Computed change in volume per atom, substitution energy and distance to the site's neighbours for point defects in crystals that contain nitrogen

Using UPET 0.3.1 with PET-OMat-S, we computed the change in volume per atom, substitution energy and distance to the site's neighbours of 12 point defects in crystals that contain nitrogen, and the table reports the results.

```
crystal    crystal structure                                                                defect  change in volume (%)  substitution energy (eV)  mean distance to neighbours (Å)
LiRuN                 P6_3mc  Mn-doped, +1.6% biaxial strain in the (0001) plane, cell of 24 atoms                 −1.06                     −0.60                           1.7855
AlGa4B3N8               Pmm2                                            Ge-doped, cell of 32 atoms                 −0.41                      1.04                           1.8552
TaNb2N3                 Cmcm                                             H-doped, cell of 24 atoms                 −0.34                      2.23                           2.2120
Zr3VN4                 Pm-3m                                            Ta-doped, cell of 32 atoms                  0.54                     −0.07                           2.2507
ZrTiCN                  P4mm                                             B-doped, cell of 32 atoms                  0.65                      0.79                           2.2510
MoN                   P6_3mc                                            As-doped, cell of 48 atoms                  0.65                      4.27                           2.2638
TiN                rock salt                                             B-doped, cell of 32 atoms                  1.01                      2.57                           2.1442
ScAlN2                  R-3m                                             C-doped, cell of 28 atoms                  1.04                      3.72                           2.1570
Ti2InN              P6_3/mmc                                             B-doped, cell of 32 atoms                  1.45                      2.36                           2.1632
LiSi2N3               Cmc2_1                                            Ga-doped, cell of 36 atoms                  2.18                      3.26                           1.9162
Zr2HfN3               I4/mmm                                            Pb-doped, cell of 30 atoms                  3.24                      6.31                           2.5099
Zn2PN3                Cmc2_1                                            Sb-doped, cell of 36 atoms                  6.87                      5.31                           2.3434
```

A higher substitution energy is mostly accompanied by a larger change in volume per atom in this set, though not in every case. As-doped MoN runs against this trend. Its substitution energy is higher than that of B-doped Ti2InN (4.27 eV against 2.36 eV), yet its change in volume per atom is smaller (0.65 % against 1.45 %). The substitution energy ranges from −0.60 eV for Mn-doped LiRuN to 6.31 eV for Pb-doped Zr2HfN3. The energies of the defects, which are neutral, are calculated for exchange of atoms with the pure elements.